Table 1 lists the gap between filled and empty levels, outward shift of the neighbours and maximum shift of a host atom of 6 tin vacancies in crystals that contain selenium, calculated at the r2SCAN level with the unnamed plane-wave code.

| crystal | crystal structure | defect | gap between filled and empty levels (eV) | mean outward shift of neighbours (Å) | max. shift of a host atom (Å) |
|---|---|---|---|---|---|
| TiSn3SeS7 | – | Sn vacancy (next to 5 S and 1 Se), sheet, cell of 35 atoms | 0.480 | −0.03 | 1.2 |
| ZrPtSn2Se4S4 | – | Sn vacancy, sheet, cell of 35 atoms | 0.731 | −0.16 | 1.1 |
| Sn3Pb3Se5S | P3m1 | Sn vacancy (site 2 of 3), cell of 35 atoms | 0.000 | 0.17 | 0.3 |
| MgSn2Pb2Se5 | Imm2 | Sn vacancy (site 2 of 2), cell of 29 atoms | 0.028 | 0.13 | 0.3 |
| SnPb3Se4 | Pm-3m | Sn vacancy, cell of 31 atoms | 0.000 | 0.21 | 0.2 |
| Sn3Te2Se | P-3m1 | Sn vacancy (next to 6 Te), cell of 23 atoms | 0.000 | −0.03 | 0.2 |

Across the table, gap between filled and empty levels and maximum shift of a host atom broadly rise together. One departure from this trend involves the Sn vacancy in ZrPtSn2Se4S4 and the Sn vacancy in TiSn3SeS7: although the gap between filled and empty levels of the Sn vacancy in ZrPtSn2Se4S4 is larger (0.731 eV versus 0.480 eV), its maximum shift of a host atom, 1.1 Å, is smaller than that of the Sn vacancy in TiSn3SeS7, 1.2 Å. Of the crystals in the table, 3 contain lead. Their mean gap between filled and empty levels is 0.009 eV, whereas that of the others is 0.404 eV.